A table of band gaps for crystals that contain oxygen

For 10 crystals that contain oxygen, the band gaps were calculated with PBEsol+D3(BJ) using VASP 6.6.1, and the results are given below. The crystal structures had been relaxed with r2SCAN+D3(BJ) before these calculations. The mean atomic mass was not calculated with the method above. It follows from the chemical formula.

| crystal | structure | mean atomic mass (u) | band gap (eV) |
|---|---|---|---|
| H16C11O2 | P-1 | 6.22 | 2.75 |
| H9C12S2NO | P2_1/c | 9.89 | 2.59 |
| H4C4NO | C2/c | 8.21 | 2.44 |
| Ge2CO2 | I-4m2 | 37.85 | 1.46 |
| H10C14SNO | P2_1/c | 8.90 | 1.17 |
| H3C4S2NO | P-1 | 13.20 | 1.10 |
| H3Se2C4NO | P-1 | 21.73 | 0.66 |
| In2O3 | Cmc2_1 | 55.53 | 0.60 |
| Cu2Bi2SeSO2 | P4mm | 86.01 | 0.38 |
| Te2H3C4NO | P-1 | 30.57 | 0.00 |

The largest band gap belongs to H16C11O2, at 2.75 eV, while Te2H3C4NO has the smallest, at 0.00 eV. The mean atomic mass and the band gap tend to move in opposite directions: a higher mean atomic mass usually goes with a smaller band gap. An exception is Ge2CO2, whose mean atomic mass of 37.85 u is higher than that of H3C4S2NO (13.20 u), while its band gap, 1.46 eV, is larger than that of H3C4S2NO, 1.10 eV.